Calculated mean nearest-neighbour distance and minimum direct gap of crystals of three elements

Using PBE in VASP, we calculated the mean nearest-neighbour distance and minimum direct gap of 17 crystals of three elements, and the results are collected in the table below. Mean atomic masses come straight from the formulae rather than from the calculations.

| crystal | structure | mean atomic mass (u) | mean nearest-neighbour distance (Å) | minimum direct gap (eV) |
|---|---|---|---|---|
| ZnSO4 | F-43m | 26.9 | 1.55 | 4.244 |
| Al2Ga3Sb5 | I-4m2 | 87.2 | 2.69 | 0.230 |
| YSc3O6 | R3 | 32.0 | 2.09 | 4.351 |
| CuBiS2 | I-42d | 84.2 | 2.44 | 0.443 |
| ZrSn3O8 | P3m1 | 47.9 | 1.94 | 2.098 |
| AlGa2Sb3 | Imm2 | 88.6 | 2.69 | 0.200 |
| Rb2ZrCl6 | Fm-3m | 52.8 | 2.75 | 3.644 |
| Sc3InN4 | I4/mmm | 38.2 | 2.25 | 0.711 |
| Rb5CuSe3 | P-62m | 80.9 | 3.01 | 0.445 |
| Ca2TeSe | R-3m | 71.7 | 3.06 | 2.444 |
| Ga3AlN4 | Pm-3m | 36.5 | 2.11 | 1.037 |
| Sc3AlN4 | P-6m2 | 27.2 | 2.11 | 1.698 |
| YCrO3 | R-3c | 37.8 | 2.02 | 1.631 |
| Al5GaP6 | Cm | 32.5 | 2.38 | 2.013 |
| Si5Ge6Sn | Pm | 57.9 | 2.43 | 0.317 |
| Si2CN4 | Aea2 | 17.7 | 1.50 | 4.416 |
| ZnCd3Te4 | P-43m | 114.1 | 2.76 | 0.655 |

Of all the crystals here, Si2CN4 has the largest minimum direct gap, at 4.416 eV, and AlGa2Sb3 the smallest minimum direct gap, at 0.200 eV. On the whole, crystals with a higher mean atomic mass have a smaller minimum direct gap, though the rule is not strict.

One pair that breaks the pattern is Ca2TeSe and Ga3AlN4. Although Ca2TeSe has a higher mean atomic mass (71.7 u, compared with 36.5 u for Ga3AlN4), its minimum direct gap is larger (2.444 eV, compared with 1.037 eV). Averaged over the 4 crystals that contain oxygen, the minimum direct gap is 3.081 eV. For the others, it is 1.404 eV. A similar mean atomic mass need not mean a similar minimum direct gap. ZnSO4 and Sc3AlN4 are all but level on mean atomic mass, at 26.9 u and 27.2 u, but their minimum direct gap comes to 4.244 eV and 1.698 eV respectively.